**Computed minimum optical phonon frequency, maximum zone-centre phonon frequency without LO shift, band gap and volume per atom of crystals of three elements**

The table holds calculated minimum optical phonon frequency, maximum zone-centre phonon frequency without LO shift, band gap and volume per atom. It covers 8 crystals of three elements. The method is PBEsol, and the program is the unnamed code.

```
crystal   structure  min. optical phonon at Γ (cm⁻¹)  max. phonon at Γ, no LO shift (cm⁻¹)  band gap (eV)  volume per atom (Å³)
PtSnTe4        Imma                            24.96                                176.88            0.0                30.334
MgZn3Te4       P3m1                            29.15                                281.18            1.3                29.191
Al2BiP         P3m1                            24.95                                414.32            0.0                25.654
BaZrN2       P4/nmm                            72.54                                703.22            0.9                17.794
TiAgRu2       I-4m2                            59.38                                238.88            0.0                14.428
Co2AgW       P4/mmm                            63.63                                269.66            0.0                12.806
Sn3PbO8        Cmmm                            81.92                                707.20            0.2                12.644
Al2BN3         P3m1                           120.54                               1161.08            4.3                 8.989
```

The maximum zone-centre phonon frequencies without LO shift mostly follow the band gaps. A crystal with a larger band gap usually has a higher maximum zone-centre phonon frequency without LO shift. MgZn3Te4 and Sn3PbO8 are one exception to this. The band gap of MgZn3Te4 is larger (1.3 eV against 0.2 eV). Its maximum zone-centre phonon frequency without LO shift is lower (281.18 cm⁻¹ against 707.20 cm⁻¹).